### A table of volume per atom, band gap and effective electron mass for crystals of space group I-42d

Here we summarize r2SCAN calculations in the unnamed plane-wave code of the volume per atom, band gap and effective electron mass for 10 crystals of space group I-42d. Note that the mean atomic mass comes from the formula alone, not from the calculations.

| crystal | volume per atom (Å³) | band gap (eV) | mean atomic mass (u) | electron mass (mₑ) |
|---|---|---|---|---|
| GaCuTe2 | 27.3 | 0.7 | 97.12 | 0.07 |
| Ga2GeS | 22.1 | 1.2 | 61.03 | 0.09 |
| LiInS2 | 22.8 | 2.7 | 46.47 | 0.32 |
| Mg2GeO4 | 12.1 | 4.0 | 26.46 | 0.37 |
| AgBS2 | 16.1 | 2.3 | 45.70 | 0.37 |
| LiAlS2 | 19.8 | 4.0 | 24.51 | 0.43 |
| Mg2ZrO4 | 13.5 | 4.4 | 29.12 | 0.46 |
| CaSiP2 | 21.6 | 1.6 | 32.53 | 0.53 |
| TaNbGa2O8 | 12.1 | 2.5 | 45.11 | 0.60 |
| ScCuTe2 | 30.4 | 1.2 | 90.93 | 1.46 |

Crystals that contain oxygen, 3 in this table, average 12.6 Å³ in volume per atom, while the others average 22.9 Å³. The volume per atom and the mean atomic mass tend to move in the same direction here, so crystals with a larger volume per atom generally have a higher mean atomic mass. One exception is LiAlS2, with a volume per atom of 19.8 Å³ and a mean atomic mass of 24.51 u, compared with TaNbGa2O8, with a volume per atom of 12.1 Å³ and a mean atomic mass of 45.11 u. Its volume per atom is larger, but its mean atomic mass is lower.